The table lists 9 crystals that contain lithium with their elastic constant C11, density and longitudinal speed of sound. All values were calculated with PET-OMat-S in UPET 0.3.1.

| crystal | structure | C11 (GPa) | density (g/cm³) | longitudinal speed of sound (km/s) |
|---|---|---|---|---|
| Li2HfWO6 | R3 | 233.9 | 7.14 | 5.95 |
| LiMgPd2 | Heusler | 112.0 | 6.82 | 4.37 |
| Li2TaSbO6 | R-3 | 258.5 | 6.35 | 6.62 |
| LiSnTeSe | R3m | 63.9 | 5.43 | 3.30 |
| LiGaTe2 | R3m | 44.8 | 4.47 | 2.92 |
| Li4MoO4 | I4/m | 122.1 | 3.26 | 6.05 |
| LiZnPO4 | I-4 | 90.2 | 3.23 | 5.56 |
| Li2Zn | P6/mmm | 52.2 | 2.88 | 4.21 |
| Li2VS2 | P-4m2 | 56.2 | 2.33 | 4.87 |

At the top of the range lies Li2TaSbO6, with a longitudinal speed of sound of 6.62 km/s. At the bottom lies LiGaTe2, with 2.92 km/s. On the whole, the longitudinal speed of sound is higher where the elastic constant C11 is higher. This is a tendency, not a law. Li2HfWO6 is an exception. Its elastic constant C11 is higher than that of Li4MoO4 (233.9 GPa against 122.1 GPa). Yet its longitudinal speed of sound, 5.95 km/s, is lower than that of Li4MoO4, 6.05 km/s. The 4 crystals that contain oxygen have a mean longitudinal speed of sound of 6.04 km/s. For the others, the mean is 3.93 km/s.